Calculations with PBEsol, performed in Quantum ESPRESSO 7.5, provide the defect formation energy and density of states near the Fermi level of the 11 point defects in crystals that contain carbon gathered in the following table.

```
crystal,crystal structure,defect,defect formation energy (eV),DOS within 0.4 eV of the Fermi level (states/eV per atom)
Nb4C3,R-3m,"N interstitial, cell of 29 atoms",-2.84,0.321
Zr2Hf2C3N,R-3m,"N-on-C antisite (next to 3 Hf and 3 Zr), cell of 32 atoms",-2.07,0.187
Nb6CN2,P-3m1,"C interstitial, cell of 37 atoms",-0.55,0.420
NbAlSiC,R3m,"Al-on-Si antisite, cell of 28 atoms",0.09,0.287
Ti2CN,P-3m1,"C vacancy (site 2 of 2), cell of 47 atoms",1.07,0.326
Si4Ge3C,R3m,"Si vacancy (site 1 of 4), cell of 31 atoms",1.76,0.216
Nb2CS,P6_3/mmc,"N interstitial, cell of 33 atoms",2.26,0.453
VC,rock salt,"O interstitial, cell of 33 atoms",2.55,0.465
MoSiC2,P6_3mc,"Mo vacancy, cell of 31 atoms",2.78,0.367
TiCrC2,R-3m,"Ti vacancy, cell of 27 atoms",5.73,0.487
Nb2C,Pnma,"Nb interstitial, cell of 25 atoms",6.87,0.480
```

Of all entries, the Nb interstitial in Nb2C shows the highest defect formation energy and the N interstitial in Nb4C3 the lowest. Crystals with a higher density of states near the Fermi level tend to have a higher defect formation energy as well. Not every pair follows this pattern. Although the C interstitial in Nb6CN2 has a higher density of states near the Fermi level than the Si vacancy in Si4Ge3C, 0.420 states/eV per atom versus 0.216 states/eV per atom, its defect formation energy of −0.55 eV is lower than that of the Si vacancy in Si4Ge3C, which is 1.76 eV. If we separate the 3 crystals that contain nitrogen from the rest, their mean defect formation energy is −0.52 eV, against 2.40 eV for the others. Throughout, the defects are neutral, and the energies assume that atoms are exchanged with the pure elements.